The following table holds densities of states near the Fermi level of 6 crystals that contain vanadium, as computed with rev-vdW-DF2 in Quantum ESPRESSO 7.5. We take structures that were relaxed beforehand with PBEsol, not with the method of these calculations. The mean atomic mass follows from the formula of each crystal and is no output of the calculations.

```
crystal,structure,DOS within 0.2 eV of the Fermi level (states/eV per atom),mean atomic mass (u)
Ta2VW3,Cmmm,0.7,160.7
ZrNbV2Si4,Pmm2,0.7,49.8
NbV2WSi4,Pmm2,0.6,61.4
Ti4VN5,Immm,0.5,31.2
Nb2VW3,Cmmm,0.7,131.4
Ti2VC3,Immm,0.3,30.5
```

Mean density of states near the Fermi level: 0.7 states/eV per atom for the 3 crystals that contain niobium, 0.5 states/eV per atom for all others. The density of states near the Fermi level and the mean atomic mass tend to rise together here: a higher density of states near the Fermi level usually comes with a higher mean atomic mass. ZrNbV2Si4 and NbV2WSi4 do not fit the tendency. With the higher density of states near the Fermi level (0.7 states/eV per atom against 0.6 states/eV per atom), ZrNbV2Si4 still has the lower mean atomic mass (49.8 u against 61.4 u).